## Table of minimum optical phonon frequency and mean nearest-neighbour distance for crystals of three elements

Listed here are minimum optical phonon frequency and mean nearest-neighbour distance for 9 crystals of three elements. The values were obtained from calculations with HISS in the unnamed code.

| crystal | structure | min. optical phonon at Γ (cm⁻¹) | mean nearest-neighbour distance (Å) |
|---|---|---|---|
| ScIn3N4 | P-43m | 132 | 2.1136 |
| CaCuP | P6_3/mmc | 103 | 2.5737 |
| AlCuS2 | I-42d | 84 | 2.2721 |
| GaCuSe2 | I-42d | 68 | 2.4139 |
| Y3Zn2Au | P4/mmm | 66 | 3.0884 |
| Mg4TeSe3 | Pm-3m | 62 | 2.7964 |
| Mg2Sc6N | Fm-3m | 62 | 2.4326 |
| Mg2Sc6C | Fm-3m | 48 | 2.4718 |
| YGaO3 | R-3c | −115 | 2.0029 |

The minimum optical phonon frequency ranges from −115 cm⁻¹ for YGaO3 to 132 cm⁻¹ for ScIn3N4. The mean nearest-neighbour distance and the minimum optical phonon frequency do not appear to be related in any clear way here. In the phonon table, negative frequencies are used to denote imaginary modes. Their presence indicates that the structure is not stable in this form.